We calculate the effective hole mass and density of 12 crystals of space group P3m1 with r2SCAN+D3(BJ), using VASP, and collect the results in the table below.

\begin{tabular}{lrr}
\hline
crystal & hole mass (mₑ) & density (g/cm³) \\
\hline
WSeS & 1.0 & 8.50 \\
ZrHf4Se8S2 & 0.3 & 6.77 \\
Mo2Se3S & 0.9 & 6.45 \\
GaIn3Te2SeS & 0.3 & 5.30 \\
HfSnS4 & 0.9 & 5.18 \\
TiSnSe2S2 & 0.2 & 4.74 \\
ZrHfSnS6 & 0.9 & 4.74 \\
Zn2PI & 0.3 & 4.72 \\
Al8Te4Se3S & 0.5 & 3.76 \\
Al8Se5S3 & 0.6 & 3.10 \\
Al2SeS & 0.6 & 2.95 \\
GaB3PN3 & 0.6 & 2.78 \\
\hline
\end{tabular}

The density and the effective hole mass show no clear relation in this table. ZrHfSnS6 (4.74 g/cm³) and Zn2PI (4.72 g/cm³) hardly differ in density. Their effective hole mass values, 0.9 mₑ and 0.3 mₑ, differ clearly.